Crystals of space group I-4m2 compared by band gaps

Calculated values of band gaps for 11 crystals of space group I-4m2 are collected in the table. The calculations used B3LYP in VASP. All structures come from an earlier relaxation with PBEsol, a different method. The column of mean atomic mass follows from the formula alone.

<table>
<tr><th>crystal</th><th>band gap (eV)</th><th>mean atomic mass (u)</th></tr>
<tr><td>Hg3Te2Se</td><td>0.24</td><td>156</td></tr>
<tr><td>Cd3Te2Se</td><td>1.68</td><td>112</td></tr>
<tr><td>ZnCd2Te2Se</td><td>1.80</td><td>104</td></tr>
<tr><td>In3SbAs2</td><td>0.46</td><td>103</td></tr>
<tr><td>Zn3Te2Se</td><td>2.38</td><td>88</td></tr>
<tr><td>Cd5SeS4</td><td>2.22</td><td>77</td></tr>
<tr><td>Al2InAs3</td><td>2.24</td><td>66</td></tr>
<tr><td>Si4Ge5Sn</td><td>1.36</td><td>59</td></tr>
<tr><td>ZrHf2SiO8</td><td>6.20</td><td>50</td></tr>
<tr><td>Y2MoGeS8</td><td>1.94</td><td>50</td></tr>
<tr><td>ZrHfSi2O8</td><td>6.95</td><td>38</td></tr>
</table>

The mean atomic mass and the band gap tend to move in opposite directions: a crystal whose mean atomic mass is higher usually has a smaller band gap. Against the trend, the band gap of Zn3Te2Se (2.38 eV) is larger than that of Si4Ge5Sn (1.36 eV), even though the mean atomic mass of Zn3Te2Se is higher, 88 u against 59 u. Step by step down the group, the band gap goes down: Zn3Te2Se 2.38 eV, Cd3Te2Se 1.68 eV, Hg3Te2Se 0.24 eV. For the 3 crystals that contain silicon, the mean band gap comes to 4.84 eV. The other crystals give a mean of 1.62 eV.